**Band gaps of crystals of space group Cm that contain phosphorus**

Below are 9 crystals of space group Cm that contain phosphorus. The columns give their band gaps. These values come from PBEsol calculations in Quantum ESPRESSO. Unlike the other values, the mean atomic mass is not computed. It comes from the formula alone. The band gaps here come from PBEsol. Such band gaps are usually smaller than measured ones.

```
crystal      band gap (eV)  mean atomic mass (u)
Al2In3As3P2            0.5                  68.5
AlIn3As2P2             0.5                  72.9
Al2SbAs2P              0.0                  59.4
Al2In3P5               1.1                  55.3
AlB2PN2                0.0                  17.9
Ga4SbAs2P3             0.2                  64.3
AlIn2P3                1.2                  58.3
Mg2Be4P3N              0.6                  19.2
AlGa3InAsP4            1.4                  55.0
```

In this table, the band gap and the mean atomic mass show no clear relation. 5 crystals contain indium. Their mean band gap is 0.9 eV. The mean for the others is 0.2 eV.